### Calculated bulk modulus and elastic constant C33 of crystals of space group R-3

Calculations with PET-OMat-S in UPET 0.3.1 provided the bulk modulus and elastic constant C33 of the 10 crystals of space group R-3 listed here.

| crystal | bulk modulus (GPa) | C33 (GPa) |
|---|---|---|
| VTlO3 | 9 | 28.61 |
| PdPt3Bi8 | 68 | 85.18 |
| Ba2Zr2Hf3O12 | 122 | 139.92 |
| Mn3RuTe8 | 96 | 161.47 |
| Y3Pt4 | 111 | 186.78 |
| ZnSnO3 | 143 | 191.88 |
| MgSnO3 | 139 | 210.20 |
| Mn3RuSe8 | 150 | 278.74 |
| Mn3RuS8 | 214 | 366.62 |
| Ti3CN | 193 | 367.65 |

- The highest elastic constant C33 belongs to Ti3CN (367.65 GPa). The lowest belongs to VTlO3 (28.61 GPa).
- As a tendency, the bulk modulus is higher for the crystals with a higher elastic constant C33.
- The tendency fails for Mn3RuTe8 and Ba2Zr2Hf3O12. Although Mn3RuTe8 has the higher elastic constant C33, 161.47 GPa against 139.92 GPa, its bulk modulus of 96 GPa is lower than the 122 GPa of Ba2Zr2Hf3O12.
- The elastic constant C33 decreases steadily down the group in the series Mn3RuS8 366.62 GPa, Mn3RuSe8 278.74 GPa, Mn3RuTe8 161.47 GPa.
- Of the crystals in the table, 4 contain oxygen. Their mean elastic constant C33 is 142.65 GPa, while the others average 241.07 GPa.